### Minimum direct gap, mean nearest-neighbour distance and effective hole mass for a set of crystals that contain strontium

The table below lists the minimum direct gap, mean nearest-neighbour distance and effective hole mass of 9 crystals that contain strontium, all calculated with r2SCAN in VASP.

```
crystal	structure	minimum direct gap (eV)	mean nearest-neighbour distance (Å)	hole mass (mₑ)
Sr2SnO4	I4/mmm	3.910	2.15	1.4
SrCaHf2O6	I-42m	4.806	2.16	1.1
SrTiAl2O6	I-42m	1.929	1.96	1.0
BaSrAs2O6	Cm	2.206	1.93	0.9
SrCaTe2	P4/mmm	2.058	3.28	0.4
BaSrHgP2	Cmc2_1	0.688	2.86	0.3
SrMgTe2	P4/mmm	0.990	3.20	0.3
SrCaZn4P4	C2/m	1.352	2.54	0.2
BaSrCd4As4	P-3m1	0.654	2.85	0.1
```

On the whole, crystals with a larger effective hole mass also have a larger minimum direct gap, although the pattern is not perfect. One exception concerns BaSrHgP2 and SrCaZn4P4. The effective hole mass is larger for BaSrHgP2 (0.3 mₑ) than for SrCaZn4P4 (0.2 mₑ), while the minimum direct gap of BaSrHgP2, at 0.688 eV, is smaller than that of SrCaZn4P4, at 1.352 eV.

These results do not show whether all of the crystals can be made in practice, and some of them have only been proposed on paper.